## Maximum atomic spin moment and density of states near the Fermi level across point defects in crystals that contain molybdenum

The table below lists 11 point defects in crystals that contain molybdenum with their maximum atomic spin moment and density of states near the Fermi level, all calculated with PBEsol in VASP 6.6.1.

\begin{tabular}{lrrrr}
\hline
crystal & crystal structure & defect & max. spin moment of an atom (μB) & DOS within 0.4 eV of the Fermi level (states/eV per atom) \\
\hline
MoSiGe & I4mm & Mn-doped, cell of 27 atoms & 0.6 & 0.23 \\
MgMnMo2N4 & P-3m1 & Cd-doped, cell of 32 atoms & 1.8 & 0.29 \\
KLaMoO4 & P4/nmm & In-doped, cell of 28 atoms & 1.0 & 0.30 \\
TaW5Mo2 & Pm & Fe-doped, cell of 32 atoms & 2.1 & 0.51 \\
CrMoN2 & P6\_3/mmc & Cr vacancy, cell of 31 atoms & 0.9 & 0.53 \\
AlFe2Mo & I4/mmm & Al vacancy, cell of 31 atoms & 0.9 & 0.68 \\
Co3Mo & P6\_3/mmc & 16.7\% W & 0.3 & 0.90 \\
Co2NiMo2 & I4/mmm & Ga-doped, cell of 25 atoms & 1.0 & 1.16 \\
TiMo & CsCl type & Mn-doped, cell of 32 atoms & 1.2 & 1.41 \\
TiNi4Mo & F-43m & Ti vacancy, cell of 23 atoms & 0.2 & 1.45 \\
TaCo4Mo & F-43m & Co-on-Mo antisite, cell of 24 atoms & 1.4 & 1.53 \\
\hline
\end{tabular}

The maximum atomic spin moment ranges from 0.2 μB for the Ti vacancy in TiNi4Mo up to 2.1 μB for Fe-doped TaW5Mo2. In this table, the density of states near the Fermi level and the maximum atomic spin moment show no clear relation to each other.